This table covers 10 crystals of space group Pnnm and gives mean nearest-neighbour distance and band gap for each. The values come from r2SCAN calculations run in VASP.

```json
[
  {"crystal": "Ba2SO", "mean nearest-neighbour distance (Å)": 2.78, "band gap (eV)": 2.49},
  {"crystal": "RuBi2", "mean nearest-neighbour distance (Å)": 2.73, "band gap (eV)": 0.00},
  {"crystal": "OsSb2", "mean nearest-neighbour distance (Å)": 2.64, "band gap (eV)": 0.49},
  {"crystal": "OsAs2", "mean nearest-neighbour distance (Å)": 2.46, "band gap (eV)": 0.80},
  {"crystal": "OsP2", "mean nearest-neighbour distance (Å)": 2.28, "band gap (eV)": 0.91},
  {"crystal": "LaAuO2", "mean nearest-neighbour distance (Å)": 2.12, "band gap (eV)": 2.63},
  {"crystal": "Al2SiO5", "mean nearest-neighbour distance (Å)": 1.70, "band gap (eV)": 5.66},
  {"crystal": "Mg2C3", "mean nearest-neighbour distance (Å)": 1.67, "band gap (eV)": 1.97},
  {"crystal": "CN", "mean nearest-neighbour distance (Å)": 1.43, "band gap (eV)": 4.10},
  {"crystal": "GaHO2", "mean nearest-neighbour distance (Å)": 1.40, "band gap (eV)": 4.19}
]
```

The mean nearest-neighbour distance ranges from 1.40 Å for GaHO2 to 2.78 Å for Ba2SO. Crystals with a larger band gap tend to have a smaller mean nearest-neighbour distance. Ba2SO and OsAs2 go against this. Ba2SO has the larger band gap (2.49 eV against 0.80 eV) but the larger mean nearest-neighbour distance (2.78 Å against 2.46 Å).